Calculated effective hole mass and formation energy of crystals that contain selenium

The effective hole mass and formation energy of 9 crystals that contain selenium were obtained from rev-vdW-DF2 calculations performed with VASP 6.6.1 and are collected in the table.

| crystal | structure | hole mass (mₑ) | formation energy (eV/atom) |
|---|---|---|---|
| Mo2Te3Se | P-6m2 | 1.473 | −0.34 |
| Sn4Te2SeS | Pm | 0.178 | −0.39 |
| In2SeS | Cm | 0.304 | −0.54 |
| Mo4Te7Se | Pm | 2.034 | −0.30 |
| Sn2Pb2Te3Se | Pm | 0.210 | −0.34 |
| Mo4Se7S | P3m1 | 1.208 | −0.72 |
| InBi3Se6 | R-3m | 0.266 | −0.41 |
| Sn4SeS7 | P3m1 | 0.533 | −0.49 |
| PtSnSe3S | C2/m | 0.299 | −0.39 |

The formation energy ranges from −0.72 eV/atom for Mo4Se7S to −0.30 eV/atom for Mo4Te7Se. No clear relation between the effective hole mass and the formation energy is apparent in this table. For the 4 entries that contain tellurium, the formation energy averages −0.34 eV/atom. The remaining entries average −0.51 eV/atom.